# Mean nearest-neighbour distance, surface energy, net spin moment per atom and work function of films that contain copper

All of the numbers in the following table come from calculations with PBEsol, run in the unnamed code. They give the mean nearest-neighbour distance, surface energy, net spin moment per atom and work function of 9 films that contain copper.

```
crystal	crystal structure	film	mean nearest-neighbour distance (Å)	surface energy (J/m²)	net moment per atom (μB)	work function (eV)
CoCu2Ag(11-20)	P-6m2	6.5 Å	2.443	1.539	0.42	4.48
AlCoCu(110)	I4mm	4.0 Å	2.368	1.914	0.36	4.55
CoCu4(100)	C2/m	7.3 Å	2.456	2.103	0.31	4.80
CoCu3(11-20)	R-3m	3.7 Å	2.379	2.131	0.44	4.54
TaCo2Cu(11-20)	P3m1	4.0 Å	2.378	2.176	0.78	4.08
NiCu2Pt(010)	Cm	5.3 Å	2.448	2.204	0.17	4.80
CoCu2(100)	C2/m	6.1 Å	2.471	2.205	0.51	5.06
CoNiCu(11-20)	P3m1	6.2 Å	2.369	2.503	0.80	4.58
Co6Cu(11-20)	R-3m	3.7 Å	2.301	2.777	1.54	4.47
```

As a rule of thumb for this table, a larger work function mostly comes with a larger mean nearest-neighbour distance, even if not every pair of crystals follows it. Not every pair follows the trend, however. CoNiCu(11-20) has a larger work function than CoCu2Ag(11-20), with 4.58 eV compared with 4.48 eV, but its mean nearest-neighbour distance of 2.369 Å is smaller than the 2.443 Å of CoCu2Ag(11-20). Reading down the column, we find that the mean nearest-neighbour distance is largest for CoCu2(100), at 2.471 Å, and smallest for Co6Cu(11-20), at 2.301 Å.